Results for films that contain silver: surface energy, work function and mean nearest-neighbour distance

For 8 films that contain silver, I calculated the surface energy, work function and mean nearest-neighbour distance with PBEsol as implemented in the unnamed code. The results are collected in the following table.

| crystal | crystal structure | film | surface energy (J/m²) | work function (eV) | mean nearest-neighbour distance (Å) |
|---|---|---|---|---|---|
| Ti4Al5Ag(110) | P4/mmm | 6.0 Å | 1.8 | 4.170 | 2.74 |
| Ti3Ag(111) | Cu3Au type | 4.7 Å | 1.9 | 4.224 | 2.73 |
| Cu2AgSn(001) | Cmcm | 8.8 Å | 0.9 | 4.576 | 2.68 |
| Ag4TeSe5(110) | I4/m | 6.2 Å | 0.5 | 5.178 | 2.64 |
| NiCu2Ag(010) | P2_1/m | 5.3 Å | 1.7 | 4.418 | 2.43 |
| Co2CuAg(010) | Cm | 6.5 Å | 1.9 | 4.507 | 2.40 |
| Ag2O3(110) | Fdd2 | 8.1 Å | 0.8 | 5.509 | 1.87 |
| AlAgO2(10-10) | R-3m | 5.0 Å | 1.6 | 5.002 | 1.84 |

The work function ranges from 4.170 eV for Ti4Al5Ag(110) to 5.509 eV for Ag2O3(110). As a rule, though with some exceptions, I find a smaller work function for crystals whose surface energy is higher. This does not hold for Co2CuAg(010) and Ti4Al5Ag(110). Although the surface energy of Co2CuAg(010) is higher (1.9 J/m² compared with 1.8 J/m²), its work function of 4.507 eV is larger than the 4.170 eV of Ti4Al5Ag(110).